## Computed density of states near the Fermi level and degree of spin polarisation near the Fermi level of crystals of three elements

The values in this table are density of states near the Fermi level and degree of spin polarisation near the Fermi level for 18 crystals of three elements, calculated in Quantum ESPRESSO 7.5 at the PBEsol level. All structures used here come from an earlier relaxation with PBE.

```
crystal          structure  DOS within 0.2 eV of the Fermi level (states/eV per atom)  degree of spin polarisation (%)
MnFeCo6             P4/mmm                                                        1.4                             29.6
Fe2NiIr             P4/mmm                                                        1.1                             57.4
HfVC                  P3m1                                                        1.1                              6.7
Co2NiRh               Pmm2                                                        1.0                             45.5
LaCoO3    cubic perovskite                                                        0.9                             80.3
YCoO3     cubic perovskite                                                        0.9                             81.9
Mn3Zn2Al            P4/mmm                                                        0.7                             49.9
VMnN                 I-4m2                                                        0.7                              8.4
Mn3GeC               Pm-3m                                                        0.7                             37.1
Mn3Zn2Tl            P4/mmm                                                        0.7                             43.3
TiNbO4               P-4m2                                                        0.7                             85.3
CrW3N4                P3m1                                                        0.5                              9.5
Al2CoNi             P4/mmm                                                        0.5                             13.7
Nb2CrN3             I4/mmm                                                        0.5                             24.4
VWO4                  Cmmm                                                        0.5                             53.6
LaFeO3    cubic perovskite                                                        0.4                             50.5
CrHg2O4             I4/mmm                                                        0.3                             17.6
MnBC                 P-6m2                                                        0.3                             41.4
```

- TiNbO4 has the highest degree of spin polarisation near the Fermi level, at 85.3 %, while HfVC has the lowest, at 6.7 %.
- For these crystals, knowing the degree of spin polarisation near the Fermi level does not help much in guessing the density of states near the Fermi level.
- Among the crystals, 3 contain nitrogen. Their average degree of spin polarisation near the Fermi level is 14.1 %, against 46.3 % for the rest of the table.